The maximum gap near the Fermi level and distance to the site's neighbours of point defects in crystals that contain germanium

The table collects calculated maximum gap near the Fermi level and distance to the site's neighbours for 14 point defects in crystals that contain germanium. The method was r2SCAN+rVV10, and the program VASP 6.6.1.

| crystal | crystal structure | defect | max. gap near the Fermi level (eV) | mean distance to neighbours (Å) |
|---|---|---|---|---|
| GeBi4Se7 | P-3m1 | Zn-doped, cell of 36 atoms | 0.61 | 3.058 |
| GeAs | – | 16.7% Al, sheet | 1.47 | 2.508 |
| Sc2Ge2Te5 | P-3m1 | Sb-doped, cell of 36 atoms | 0.57 | 2.860 |
| Ge2SeS | Pmn2_1 | 12.5% Cl | 0.95 | 2.740 |
| GeBiSbS4 | R3m | Sn-doped, cell of 28 atoms | 0.39 | 2.828 |
| GeSb2Te2S2 | R3m | Cu-doped, cell of 28 atoms | 0.22 | 3.021 |
| GeSnC2 | P3m1 | 25% Sb | 0.84 | 2.147 |
| GeAsSe | – | Ga-doped, sheet, cell of 24 atoms | 2.14 | 2.449 |
| Ge4TeSeS2 | Pm | 12.5% Ga | 0.21 | 2.582 |
| Ge3SnTeSe3 | Pm | 8.33% Sb | 0.53 | 2.727 |
| PdGeS3 | C2/m | 16.7% Pt | 1.31 | 2.328 |
| GeSnSe2 | Pmn2_1 | 25% Bi | 0.30 | 2.869 |
| NaLiSi2Ge2N6 | Cm | 16.7% C | 2.38 | 1.876 |
| Ge8Se7S | Pm | 12.5% Ga | 0.61 | 2.559 |

Of all the crystals listed, Zn-doped GeBi4Se7 has the largest distance to the site's neighbours (3.058 Å) and NaLiSi2Ge2N6 with 16.7% C the smallest (1.876 Å). There is a tendency for maximum gap near the Fermi level and distance to the site's neighbours to run in opposite directions: a larger maximum gap near the Fermi level generally comes with a smaller distance to the site's neighbours. Not every pair fits, however. For Zn-doped GeBi4Se7 and Ge4TeSeS2 with 12.5% Ga the maximum gap near the Fermi level is 0.61 eV and 0.21 eV, and the distance to the site's neighbours is 3.058 Å and 2.582 Å, so the larger maximum gap near the Fermi level here goes with the larger distance to the site's neighbours.